The table summarizes the mean nearest-neighbour distance and work function computed for 10 films with (010) faces, using the PBE method as implemented in VASP 6.6.1.

<table>
<tr><th>crystal</th><th>crystal structure</th><th>film</th><th>mean nearest-neighbour distance (Å)</th><th>work function (eV)</th></tr>
<tr><td>BaSr2LaMg4(010)</td><td>–</td><td>8 Å, La at the surface</td><td>3.346</td><td>2.5</td></tr>
<tr><td>CuAuSn8(010)</td><td>C222</td><td>5.9 Å</td><td>2.765</td><td>3.7</td></tr>
<tr><td>Au2GeSn3(010)</td><td>–</td><td>8 Å, Au at the surface</td><td>2.745</td><td>4.2</td></tr>
<tr><td>WSiGe(010)</td><td>Cmcm</td><td>8.1 Å</td><td>2.592</td><td>4.3</td></tr>
<tr><td>TaNbAsP(010)</td><td>Pc</td><td>4.8 Å</td><td>2.532</td><td>4.6</td></tr>
<tr><td>TaMo(010)</td><td>–</td><td>9 Å, Ta at the surface</td><td>2.739</td><td>4.7</td></tr>
<tr><td>WMo2(010)</td><td>Fmmm</td><td>9.0 Å</td><td>2.679</td><td>4.7</td></tr>
<tr><td>Ti2PtIrSi4(010)</td><td>–</td><td>13 Å, Ir at the surface</td><td>2.483</td><td>4.7</td></tr>
<tr><td>WMo(010)</td><td>Cmmm</td><td>9.0 Å</td><td>2.684</td><td>4.7</td></tr>
<tr><td>MgCu2O3(010)</td><td>Pmmn</td><td>14.3 Å</td><td>1.962</td><td>5.5</td></tr>
</table>

The upper end of the mean nearest-neighbour distance range is occupied by BaSr2LaMg4(010) (3.346 Å) and the lower end by MgCu2O3(010) (1.962 Å). A broad inverse correlation between mean nearest-neighbour distance and work function is observed, with a larger mean nearest-neighbour distance mostly going together with a smaller work function. An exception is provided by TaMo(010) and WSiGe(010): TaMo(010) has the larger mean nearest-neighbour distance (2.739 Å against 2.592 Å), yet its work function is larger (4.7 eV against 4.3 eV).